Using PySCF 2.15.1 and LDA, we determined the minimum direct gaps of 14 crystals of space group P3m1 that contain selenium. The table summarizes these results. All calculations used structures previously relaxed with rev-vdW-DF2. The mean atomic mass in the table was obtained directly from the formula and not from the calculations.

\begin{tabular}{lrr}
\hline
crystal & minimum direct gap (eV) & mean atomic mass (u) \\
\hline
W2TeSe3 & 1.153 & 122.0 \\
Mo2Se3S & 1.127 & 76.8 \\
WMoTe2Se2 & 1.095 & 115.5 \\
WMo3Se7S & 0.915 & 88.0 \\
WMo3Te5Se3 & 0.832 & 112.2 \\
Mo2TeSe2S & 0.738 & 84.9 \\
W4Te7Se & 0.660 & 142.3 \\
Mo4Te7Se & 0.652 & 113.0 \\
W3MoTe3Se5 & 0.649 & 118.8 \\
WMo3Te3Se5 & 0.646 & 104.1 \\
WMoTe2SeS & 0.628 & 107.7 \\
ScGe2SbSe5 & 0.623 & 78.5 \\
WTeSe & 0.347 & 130.1 \\
Ge2SbAsSe5 & 0.153 & 81.9 \\
\hline
\end{tabular}

We found no systematic connection between the mean atomic mass and the minimum direct gap here. Of the crystals listed, W2TeSe3 had the largest minimum direct gap (1.153 eV) and Ge2SbAsSe5 the smallest (0.153 eV). Calculations of this kind did not establish whether all of these crystals can be made, and some exist only on paper.